Calculations with WC, run in SIESTA 5.4.2, supplied the lattice parameter c, volume per atom and density of states near the Fermi level of the 6 crystals of space group P-62m that contain silicon collected in the table below. The mean atomic mass shown alongside follows from the formula alone and is not a calculated result.

| crystal | c (Å) | mean atomic mass (u) | volume per atom (Å³) | DOS within 0.2 eV of the Fermi level (states/eV per atom) |
|---|---|---|---|---|
| Ni2Si | 2.69 | 48.49 | 10.7 | 0.419 |
| NbMnSi | 3.46 | 58.64 | 13.5 | 0.706 |
| NbCrSi | 3.29 | 57.66 | 13.8 | 0.517 |
| Pd2Si | 3.42 | 80.31 | 14.0 | 0.202 |
| Pt2Si | 3.54 | 139.41 | 14.5 | 0.199 |
| NbReSi | 3.28 | 102.40 | 14.8 | 0.699 |

Of all the crystals listed, NbReSi has the largest volume per atom, namely 14.8 Å³, and Ni2Si the smallest, namely 10.7 Å³. There is a general trend linking the two properties. Crystals whose volume per atom is larger mostly have a mean atomic mass that is higher too. The trend does not always hold. NbCrSi has a larger volume per atom than NbMnSi (13.8 Å³ against 13.5 Å³), yet its mean atomic mass is lower: 57.66 u compared with 58.64 u. Going down the group for one element while the rest stays fixed pushes the volume per atom upwards without interruption: Ni2Si 10.7 Å³, Pd2Si 14.0 Å³, Pt2Si 14.5 Å³.